### Overview of the maximum gap near the Fermi level, maximum atomic spin moment, change in volume per atom and substitution energy of chlorine-doped crystals

The following table contains calculated maximum gap near the Fermi level, maximum atomic spin moment, change in volume per atom and substitution energy for 7 chlorine-doped crystals. The calculations were done with PBEsol in the unnamed code.

```
crystal    crystal structure                                                             defect  max. gap near the Fermi level (eV)  max. spin moment of an atom (μB)  change in volume (%)  substitution energy (eV)
Na2SO4                  Fddd                                         Cl-doped, cell of 28 atoms                                2.90                              0.15                 10.34                      3.06
TiO2                    Pbcn                                         Cl-doped, cell of 24 atoms                                2.47                              0.18                  5.58                      3.74
La2Si2O7              P2_1/m                                         Cl-doped, cell of 44 atoms                                4.40                              0.10                  2.42                      5.53
ThO2                  I4/mmm  Cl-doped, −2% biaxial strain in the (001) plane, cell of 24 atoms                                3.94                              0.04                  2.38                      7.09
ZnCu2GeS4             Pmn2_1                                         Cl-doped, cell of 32 atoms                                0.36                              0.17                  1.62                      0.66
Hf2TiVO8                  Pm                                         Cl-doped, cell of 24 atoms                                2.62                              1.16                 -1.19                      2.54
ZrTiO4                Pmc2_1                                         Cl-doped, cell of 24 atoms                                2.62                              0.21                 -1.36                      3.25
```

Of the crystals in the table, Cl-doped ThO2 has the highest substitution energy (7.09 eV) and Cl-doped ZnCu2GeS4 the lowest (0.66 eV). There is a general tendency for the substitution energy to be higher when the maximum gap near the Fermi level is larger. The tendency does not hold for Cl-doped Na2SO4 and Cl-doped TiO2. The maximum gap near the Fermi level of Cl-doped Na2SO4 is larger (2.90 eV, against 2.47 eV for Cl-doped TiO2). Its substitution energy is lower (3.06 eV, against 3.74 eV). I treat all defects as neutral, and the reference for exchanged atoms is the pure elements.